### Results for crystals of space group Pm: minimum direct gaps

The table below lists the minimum direct gaps of 13 crystals of space group Pm, as they were calculated with r2SCAN+rVV10 in VASP. The calculations started from structures that had already been relaxed with PBE+D3(BJ). The mean atomic mass was derived from the formula of each crystal rather than from the calculations.

| crystal | mean atomic mass (u) | minimum direct gap (eV) |
|---|---|---|
| Li2H2SO | 10.66 | 3.9 |
| Li2H2SeO | 18.48 | 3.0 |
| ZrHfP2Cl2 | 67.09 | 2.1 |
| Mo2SeS3 | 61.18 | 1.3 |
| WMo3Se5S3 | 80.23 | 1.2 |
| Mo2TeSeS2 | 77.10 | 1.2 |
| Mo4TeSe7 | 88.68 | 1.1 |
| HfTiS6 | 52.34 | 0.9 |
| Bi4Te3Se2S | 140.87 | 0.9 |
| ScVAs2Cl2 | 52.77 | 0.5 |
| Bi3SbTe5Se | 146.57 | 0.4 |
| Bi3SbTe6 | 151.43 | 0.4 |
| Bi2Sb2Te3Se3 | 128.12 | 0.3 |

The largest minimum direct gap in the table was that of Li2H2SO, 3.9 eV, and the smallest was that of Bi2Sb2Te3Se3, 0.3 eV. The mean atomic mass and the minimum direct gap largely ran against each other: a higher mean atomic mass usually came with a smaller minimum direct gap.

This did not hold for WMo3Se5S3 and ScVAs2Cl2. The mean atomic mass of WMo3Se5S3 was higher (80.23 u against 52.77 u), while its minimum direct gap was larger (1.2 eV against 0.5 eV). A further exception was ZrHfP2Cl2. Its mean atomic mass (67.09 u) was higher than that of HfTiS6 (52.34 u), yet its minimum direct gap (2.1 eV) was larger than the 0.9 eV found for HfTiS6. The mean minimum direct gap was 0.4 eV for the 3 crystals that contain antimony and 1.6 eV for the others.